My calculations with r2SCAN+D3(BJ) in GPAW 26.7.0 gave the band gaps of the 16 crystals of two elements shown in the table. For the geometry of each crystal I used structures relaxed earlier with r2SCAN. I did not calculate the mean atomic mass, since it can be worked out from the chemical formula alone.

| crystal | mean atomic mass (u) | band gap (eV) |
|---|---|---|
| BaSr (P4/mmm) | 112.48 | 0.000 |
| CsH (CsCl type) | 66.96 | 3.156 |
| Si3C (P-4m2) | 24.07 | 0.000 |
| SiC (WC type) | 20.05 | 0.000 |
| InS (rock salt) | 73.44 | 0.000 |
| GaN (NiAs type) | 41.87 | 1.812 |
| CdO (CsCl type) | 64.20 | 0.000 |
| SiO2 (fluorite) | 20.03 | 2.660 |
| AlAs (P4_2/mnm) | 50.95 | 1.789 |
| Mg3P2 (P-3m1) | 26.97 | 1.653 |
| SiC (NiAs type) | 20.05 | 0.000 |
| Ag2S (Pn-3m) | 82.60 | 1.915 |
| BaPb2 (CdI2 type) | 183.91 | 0.000 |
| SiC (P6_3mc) | 20.05 | 2.420 |
| BeSe (zinc blende) | 43.99 | 3.128 |
| K3Bi (Fm-3m) | 81.57 | 0.750 |

The band gap and the mean atomic mass do not seem to be related in any clear way here.